For 6 crystals of space group Pmm2 that contain nitrogen I calculated band gaps with r2SCAN+D3(BJ). The runs were done in GPAW, and the results are in the table. Unlike the other columns, mean atomic mass follows from the formula and was not calculated.

| crystal | band gap (eV) | mean atomic mass (u) |
|---|---|---|
| AlBN2 | 2.96 | 16.45 |
| AlB3N4 | 2.93 | 14.43 |
| AlB7N8 | 2.88 | 13.42 |
| AlB3PN3 | 1.85 | 16.55 |
| InB3PN3 | 0.44 | 27.53 |
| InBN2 | 0.20 | 38.41 |

There is an inverse tendency between mean atomic mass and band gap. Where the mean atomic mass is higher, the band gap is mostly smaller. Compare AlBN2 with AlB7N8: mean atomic mass 16.45 u against 13.42 u, so AlBN2 has the higher mean atomic mass. Its band gap, 2.96 eV, is still larger than the 2.88 eV of AlB7N8. Of all entries, AlBN2 has the largest band gap, at 2.96 eV. InBN2 has the smallest, at 0.20 eV. AlBN2 and AlB3PN3 have nearly the same mean atomic mass (16.45 u and 16.55 u) but clearly different band gap (2.96 eV and 1.85 eV).